Computed distance to the site's neighbours and change in volume per atom, point defects in crystals that contain aluminium

The table lists the distance to the site's neighbours and change in volume per atom of 20 point defects in crystals that contain aluminium, calculated with HSE06 in the unnamed plane-wave code.

| crystal | crystal structure | defect | mean distance to neighbours (Å) | change in volume (%) |
|---|---|---|---|---|
| Ti2AlN | P6_3/mmc | 25% Si | 2.8058 | -1.585 |
| Al2Cu | I4/mcm | 25% Li | 2.9383 | -0.508 |
| AlIr | CsCl type | Ni-doped, cell of 32 atoms | 2.5203 | -0.489 |
| AlCuO2 | P6_3/mmc | Co-doped, cell of 32 atoms | 1.9157 | -0.228 |
| Mn2Al | I4/mmm | Co-doped, cell of 27 atoms | 2.4187 | -0.095 |
| Al5Mo | P6_322 | W-doped, cell of 36 atoms | 2.7764 | 0.019 |
| AlBiO3 | R3c | 7.14% Sb | 2.3709 | 0.334 |
| CaAl8Au4Si | P4mm | Ag-doped, cell of 28 atoms | 2.6183 | 0.342 |
| Al4Ni3Rh | P4/mmm | Cu-doped, cell of 32 atoms | 2.5050 | 0.670 |
| Zn2AlCuTe4 | I-42m | In-doped, cell of 40 atoms | 2.7887 | 1.022 |
| Nb2AlC | P6_3/mmc | 12.5% Sn | 3.0045 | 1.034 |
| Al4CO4 | Cmc2_1 | 3.12% Pb | 2.2480 | 1.244 |
| AlPd | P2_13 | Sn-doped, cell of 32 atoms | 2.6847 | 1.666 |
| Al2Ru | Fddd | Pb-doped, cell of 48 atoms | 2.7466 | 1.721 |
| AlAgS2 | P3m1 | 12.5% Se | 2.4880 | 2.099 |
| AlRu | CsCl type | 12.5% Sb | 2.6140 | 2.667 |
| AlAgO2 | P6_3/mmc | 12.5% As | 2.0753 | 3.647 |
| Al4C3 | R-3m | Sb-doped, cell of 63 atoms | 2.4414 | 3.917 |
| AlNi | CsCl type | 12.5% Hf | 2.5804 | 5.337 |
| Sr2TaAlO6 | Fm-3m | 16.7% S | 2.5459 | 29.645 |

Sorting by distance to the site's neighbours does not sort the crystals by change in volume per atom in any clear way. Nb2AlC with 12.5% Sn has the largest distance to the site's neighbours in the table, 3.0045 Å. Co-doped AlCuO2 has the smallest distance to the site's neighbours, 1.9157 Å.

A near-equal distance to the site's neighbours (2.5050 Å against 2.5459 Å) does not give Cu-doped Al4Ni3Rh and Sr2TaAlO6 with 16.7% S a similar change in volume per atom. It is 0.670 % for Cu-doped Al4Ni3Rh and 29.645 % for Sr2TaAlO6 with 16.7% S. Split the table: 5 crystals contain oxygen, with a mean distance to the site's neighbours of 2.2312 Å. The others average 2.6621 Å.